Transverse speed of sound and bulk modulus of crystals of four elements

Calculations with PET-OMat-S, run in UPET 0.3.1, gave the transverse speed of sound and bulk modulus of 8 crystals of four elements, which are listed in the table. The mean atomic mass was taken from the chemical formula and was not calculated. The results did not tell us which of these crystals can actually be made, and some of them have so far existed only on paper.

| crystal | transverse speed of sound (km/s) | mean atomic mass (u) | bulk modulus (GPa) |
|---|---|---|---|
| Ta5Nb3C2N2 (Pm) | 2.849 | 103.0 | 232.8 |
| MnGaPtOs (F-43m) | 2.203 | 127.5 | 202.1 |
| Ti3NbSi2Ge2 (Pmmm) | 2.674 | 54.7 | 127.1 |
| NiAgAu2Sn2 (Cmcm) | 1.202 | 133.0 | 68.2 |
| GaIn4As2P3 (Imm2) | 2.522 | 77.2 | 56.2 |
| ZnAu2GeTe4 (I-4) | 1.586 | 130.3 | 44.5 |
| ZnCdHg2Te4 (I-42m) | 1.529 | 136.2 | 35.0 |
| CsLi2AuS2 (C2/m) | 1.246 | 68.0 | 10.2 |

Of the crystals in the table, Ta5Nb3C2N2 had the highest bulk modulus, at 232.8 GPa, and CsLi2AuS2 the lowest bulk modulus, at 10.2 GPa. Crystals with a higher transverse speed of sound mostly had a higher bulk modulus as well.

ZnAu2GeTe4 did not follow this tendency. Its transverse speed of sound was higher than that of NiAgAu2Sn2 (1.586 km/s against 1.202 km/s), yet its bulk modulus was lower, at 44.5 GPa against 68.2 GPa. Averaged over the 3 crystals that contain gold, the bulk modulus was 41.0 GPa. For the other crystals, the mean was 130.6 GPa.